### Table of maximum shift of a host atom, maximum gap near the Fermi level and defect formation energy for point defects in crystals that contain aluminium

This table covers maximum shift of a host atom, maximum gap near the Fermi level and defect formation energy for 16 point defects in crystals that contain aluminium. The numbers come from calculations. They were run in VASP 6.6.1 with PBEsol.

<table>
<tr><th>crystal</th><th>crystal structure</th><th>defect</th><th>max. shift of a host atom (Å)</th><th>max. gap near the Fermi level (eV)</th><th>defect formation energy (eV)</th></tr>
<tr><td>ScAlInN3</td><td>P3m1</td><td>N vacancy (next to 3 In and 3 Sc), −1.5% biaxial strain in the (0001) plane, cell of 23 atoms</td><td>0.050</td><td>1.16</td><td>2.67</td></tr>
<tr><td>GaAlN2</td><td>Cm</td><td>N vacancy (site 3 of 6), cell of 23 atoms</td><td>0.113</td><td>2.11</td><td>5.25</td></tr>
<tr><td>Sc3AlGaN5</td><td>I4mm</td><td>Sc-on-Al antisite, cell of 50 atoms</td><td>0.120</td><td>0.21</td><td>−2.13</td></tr>
<tr><td>Al3As2P</td><td>I-4m2</td><td>As-on-Al antisite (next to 4 As), cell of 54 atoms</td><td>0.121</td><td>0.23</td><td>2.29</td></tr>
<tr><td>AlGa3As3P</td><td>Pm</td><td>Ga-on-P antisite, cell of 32 atoms</td><td>0.140</td><td>0.39</td><td>2.46</td></tr>
<tr><td>AlGa2InP4</td><td>Amm2</td><td>P-on-In antisite, cell of 32 atoms</td><td>0.141</td><td>0.66</td><td>2.08</td></tr>
<tr><td>Al5AsP4</td><td>I-4</td><td>Al interstitial, cell of 41 atoms</td><td>0.181</td><td>1.27</td><td>3.48</td></tr>
<tr><td>AlGa5PN5</td><td>R3</td><td>N vacancy (site 3 of 3), cell of 23 atoms</td><td>0.181</td><td>1.52</td><td>3.66</td></tr>
<tr><td>LuScAlInO6</td><td>R3</td><td>In-on-Al antisite, cell of 40 atoms</td><td>0.226</td><td>3.34</td><td>3.95</td></tr>
<tr><td>GaAl3N4</td><td>P3m1</td><td>Al vacancy (site 1 of 3), +3% biaxial strain in the (0001) plane, cell of 31 atoms</td><td>0.238</td><td>1.91</td><td>8.86</td></tr>
<tr><td>MgAlInO4</td><td>Imma</td><td>Al vacancy, cell of 27 atoms</td><td>0.363</td><td>2.07</td><td>11.33</td></tr>
<tr><td>Al4AsP3</td><td>Cm</td><td>As vacancy, cell of 31 atoms</td><td>0.449</td><td>0.99</td><td>3.78</td></tr>
<tr><td>Al2Ga2InAs5</td><td>R3m</td><td>As vacancy (next to 1 Al and 3 In), cell of 29 atoms</td><td>0.599</td><td>0.34</td><td>1.94</td></tr>
<tr><td>AlCl3</td><td>–</td><td>Al vacancy, sheet, cell of 31 atoms</td><td>0.733</td><td>2.73</td><td>8.36</td></tr>
<tr><td>Al2CdS4</td><td>I-4</td><td>S vacancy, cell of 34 atoms</td><td>0.810</td><td>2.23</td><td>3.21</td></tr>
<tr><td>Al7GaN8</td><td>Cm</td><td>Al vacancy (site 2 of 7), cell of 31 atoms</td><td>0.832</td><td>2.72</td><td>8.86</td></tr>
</table>

A higher defect formation energy mostly goes with a larger maximum gap near the Fermi level. The link is not strict. The Al vacancy in MgAlInO4 and the In-on-Al antisite in LuScAlInO6 break this trend. The Al vacancy in MgAlInO4 has the higher defect formation energy of the two, 11.33 eV against 3.95 eV. Yet its maximum gap near the Fermi level is smaller: 2.07 eV against 3.34 eV. Consider the crystals that contain arsenic. There are 5 of them. On average their maximum gap near the Fermi level is 0.64 eV, against 1.88 eV for the others.

Each defect is neutral. The energies assume that atoms go to or come from the pure elements.